The maximum gap near the Fermi level, distance to the site's neighbours and change in volume per atom of 14 point defects in crystals that contain zirconium are shown below. They were computed with the unnamed code at the r2SCAN level.

\begin{tabular}{lrrrrr}
\hline
crystal & crystal structure & defect & max. gap near the Fermi level (eV) & mean distance to neighbours (Å) & change in volume (\%) \\
\hline
ZrHf2TiO8 & I-4 & Bi-doped, cell of 24 atoms & 2.569 & 2.32 & 3.5 \\
ScZrAgS4 & Imma & Cl-doped, cell of 28 atoms & 0.999 & 2.76 & 0.3 \\
ZrO2 & I4\_1/amd & 12.5\% F & 4.476 & 2.24 & 2.0 \\
La4Zr3HfO14 & R-3m & F-doped, cell of 44 atoms & 2.951 & 2.25 & -0.1 \\
Zr3Ni3Sb4 & I-43d & Pt-doped, cell of 40 atoms & 0.502 & 2.75 & 1.2 \\
ZrSO & P4/nmm & Lu-doped, cell of 24 atoms & 1.426 & 2.26 & 1.2 \\
ZrSiO4 & I4\_1/amd & Ge-doped, cell of 36 atoms & 5.204 & 1.73 & 1.3 \\
ZrSe2 & P2\_1/c & 25\% Nb & 0.204 & 2.70 & -1.3 \\
SrZrO3 & Pnma & Se-doped, cell of 40 atoms & 3.427 & 2.50 & 3.6 \\
LiZrAlPd & F-43m & Na-doped, cell of 32 atoms & 0.865 & 2.81 & 1.2 \\
Zr2InPd2Sb & I-42d & Cu-doped, cell of 24 atoms & 0.424 & 2.72 & -0.8 \\
BaZr2SnO6 & Pmm2 & Al-doped, cell of 40 atoms & 3.042 & 1.83 & 0.5 \\
Zr3HfO8 & Pmm2 & Sc-doped, cell of 24 atoms & 4.651 & 2.09 & -0.2 \\
Ba2ZrO4 & I4/mmm & Sc-doped, cell of 35 atoms & 3.727 & 2.11 & -0.5 \\
\hline
\end{tabular}

Crystals with a larger maximum gap near the Fermi level mostly have a smaller distance to the site's neighbours. Cl-doped ScZrAgS4 and ZrSe2 with 25% Nb are an exception. Cl-doped ScZrAgS4 has the larger maximum gap near the Fermi level (0.999 eV against 0.204 eV). Yet its distance to the site's neighbours is larger, at 2.76 Å against 2.70 Å.